In this example, SevenNet 0.13.0 and SevenNet-0 were used to calculate the longitudinal speed of sound and shear modulus for 13 crystals of space group Cmcm that contain oxygen, and the results are collected in the table below.

| crystal | longitudinal speed of sound (km/s) | shear modulus (GPa) |
|---|---|---|
| Ca4BiSbO | 3.910 | 20.14 |
| BaSO4 | 4.169 | 15.27 |
| NaLiH4Cl2O2 | 4.391 | 10.31 |
| TaCrO4 | 4.665 | 34.65 |
| MgMoO4 | 5.103 | 33.06 |
| NbCrO4 | 5.444 | 32.21 |
| MgHf2O5 | 5.565 | 59.15 |
| TiVO4 | 5.711 | 28.83 |
| CaRuO3 | 6.288 | 54.44 |
| CdAl2O4 | 6.864 | 60.70 |
| MgZr2O5 | 7.013 | 54.77 |
| Ti2AlO5 | 8.247 | 59.44 |
| TiAl2O5 | 9.005 | 85.16 |

The highest shear modulus belongs to TiAl2O5, at 85.16 GPa. At the other end sits NaLiH4Cl2O2, whose shear modulus of 10.31 GPa is the lowest in the table. One trend stands out: when the shear modulus is higher, the longitudinal speed of sound is in most cases higher too.

Exceptions do occur, such as TaCrO4 compared with TiVO4. With 34.65 GPa against 28.83 GPa, TaCrO4 has the higher shear modulus, but its longitudinal speed of sound (4.665 km/s) is lower than that of TiVO4 (5.711 km/s). If we average separately, the 3 crystals that contain aluminium reach a mean shear modulus of 68.43 GPa, and the rest reach 34.28 GPa.